The table below lists the band gap and mean nearest-neighbour distance of 10 films that contain zinc. All values were calculated with PBE in the unnamed plane-wave code.

```
crystal	crystal structure	film	band gap (eV)	mean nearest-neighbour distance (Å)
MgZn2Te3(11-20)	P3m1	4.4 Å	2.50	2.62
ZnS(110)	zinc blende	15.4 Å	2.23	2.32
ZnCd3Te2Se2(11-20)	P3m1	6.7 Å	1.73	2.63
Zn3Cd3TeSe3S2(10-10)	P31m	12.6 Å	1.52	2.45
MgZn3Cd2O6(10-10)	P31m	5.1 Å	1.42	1.96
MgZnCd2S2O2(110)	Amm2	8.7 Å	1.27	2.09
Zn2Hg3Te3Se2(11-20)	R3m	6.7 Å	0.98	2.63
MgZn3CdCuO6(10-10)	–	10 Å, Cu at the surface	0.41	1.96
ZnSiSb2(11-20)	R3m	10.7 Å	0.00	2.58
Li2MgZnAg4(10-10)	R-3m	6.6 Å	0.00	2.68
```

Among the crystals, 4 contain tellurium. Their mean band gap is 1.68 eV, compared with 0.89 eV for the remaining ones. Knowing the band gap of a crystal in this set says little about its mean nearest-neighbour distance.